# Calculated longitudinal speed of sound, Poisson's ratio and mean nearest-neighbour distance for elemental crystals

The table below lists the longitudinal speed of sound, Poisson's ratio and mean nearest-neighbour distance of 6 elemental crystals, all calculated with spline MEAM in LAMMPS.

| crystal | structure | longitudinal speed of sound (km/s) | Poisson's ratio | mean nearest-neighbour distance (Å) |
|---|---|---|---|---|
| Ti | P6/mmm | 6.2 | 0.308 | 2.71 |
| Ti | hcp | 6.2 | 0.314 | 2.89 |
| Si | C2/m | 7.8 | 0.355 | 2.32 |
| Si | diamond | 8.4 | 0.292 | 2.35 |
| Si | P6_3/mmc | 8.6 | 0.284 | 2.35 |
| Si | Cmcm | 8.8 | 0.310 | 2.32 |

As a rough rule, crystals with a higher longitudinal speed of sound here tend to have a smaller mean nearest-neighbour distance, though not in every case. For Si (P6_3/mmc) and Si (C2/m), the longitudinal speed of sound is 8.6 km/s and 7.8 km/s, and the mean nearest-neighbour distance is 2.35 Å and 2.32 Å. Here the crystal with the higher longitudinal speed of sound has the larger mean nearest-neighbour distance, against the tendency.